## Effective electron mass and band gap calculated for crystals that contain fluorine

The values in the table were obtained from r2SCAN calculations in VASP and cover the effective electron mass and band gap of 12 crystals that contain fluorine.

| crystal | electron mass (mₑ) | band gap (eV) |
|---|---|---|
| H4NF (P6_3mc) | 0.632 | 6.6 |
| NaGaF4 (Cmcm) | 0.550 | 5.9 |
| Ca3ZnF8 (Pm-3m) | 0.573 | 5.8 |
| Ca4Cl5F3 (P-43m) | 0.886 | 5.8 |
| CdSnF6 (R-3) | 0.524 | 4.8 |
| Al4N3F3 (C2) | 0.380 | 3.8 |
| KBaGeO3F (P-6m2) | 0.569 | 3.4 |
| MnF2 (P4_2/mnm) | 0.534 | 3.1 |
| CaHgF4 (P4/mmm) | 0.520 | 3.0 |
| SnPbCl2F2 (P4mm) | 0.448 | 2.9 |
| BiTeF (P6_3mc) | 0.300 | 1.5 |
| Cs2PtI3F3 (Fmm2) | 0.293 | 0.7 |

A larger band gap tended to go with a larger effective electron mass in this set. The tendency did not hold for CdSnF6 and KBaGeO3F. Although the band gap of CdSnF6 was larger (4.8 eV, compared with 3.4 eV), its effective electron mass came out smaller (0.524 mₑ, compared with 0.569 mₑ).

Another exception was found for Al4N3F3 and MnF2. Although the band gap of Al4N3F3 was larger (3.8 eV, compared with 3.1 eV for MnF2), its effective electron mass of 0.380 mₑ was smaller than the 0.534 mₑ of MnF2. The largest effective electron mass in the table was found for Ca4Cl5F3 (0.886 mₑ), the smallest effective electron mass for Cs2PtI3F3 (0.293 mₑ).